You'll find 8 crystals with the hcp structure listed below together with their shear modulus, lattice parameter c and longitudinal speed of sound, each calculated with SevenNet-l3i5 using SevenNet 0.13.0.

| crystal | shear modulus (GPa) | c (Å) | longitudinal speed of sound (km/s) |
|---|---|---|---|
| Be | 62 | 3.61 | 10.7 |
| Ir | 111 | 4.42 | 4.7 |
| Tc | 54 | 4.42 | 5.7 |
| Pd | 49 | 4.59 | 4.5 |
| Ti | 17 | 4.62 | 5.5 |
| Al | 17 | 4.77 | 6.0 |
| Sc | 33 | 5.20 | 5.8 |
| Y | 14 | 5.71 | 3.6 |

Of all the crystals here, Ir has the highest shear modulus (111 GPa) and Y the lowest (14 GPa). There is a general tendency for the lattice parameter c to be smaller where the shear modulus is higher. There are exceptions, such as Sc compared with Ti. The shear modulus is higher for Sc, at 33 GPa rather than 17 GPa, and yet the lattice parameter c is larger, at 5.20 Å rather than 4.62 Å.